### A computational survey of formation energy and Debye temperature in crystals of space group P4/mmm that contain rhodium

We report the formation energy and Debye temperature of 12 crystals of space group P4/mmm that contain rhodium, calculated at the MACE-MPA-0 level with MACE 0.3.16.

| crystal | formation energy (eV/atom) | elastic Debye temperature (K) |
|---|---|---|
| TaCo2Rh | -0.347 | 455 |
| Co2RhMo | -0.019 | 512 |
| TaAl5Rh4 | -0.924 | 460 |
| Fe2PdRh | -0.027 | 364 |
| Al6RhIr5 | -0.981 | 413 |
| TaAl2Rh | -0.460 | 344 |
| Al2RhIr | -1.031 | 443 |
| Al4CuRh | -0.389 | 445 |
| AgRh3 | 0.149 | 345 |
| Al2RhRu | -0.926 | 570 |
| Ti2NiRh | -0.558 | 288 |
| Hf2VRh | -0.442 | 293 |

Across the table, the formation energy spans from -1.031 eV/atom in Al2RhIr up to 0.149 eV/atom in AgRh3. The Debye temperature and the formation energy do not appear to be related in any systematic way here. The 6 crystals that contain aluminium have a mean formation energy of -0.785 eV/atom, compared with -0.207 eV/atom for the remainder. Despite an almost identical Debye temperature, at 455 K for TaCo2Rh and 460 K for TaAl5Rh4, the two crystals differ markedly in formation energy: -0.347 eV/atom against -0.924 eV/atom.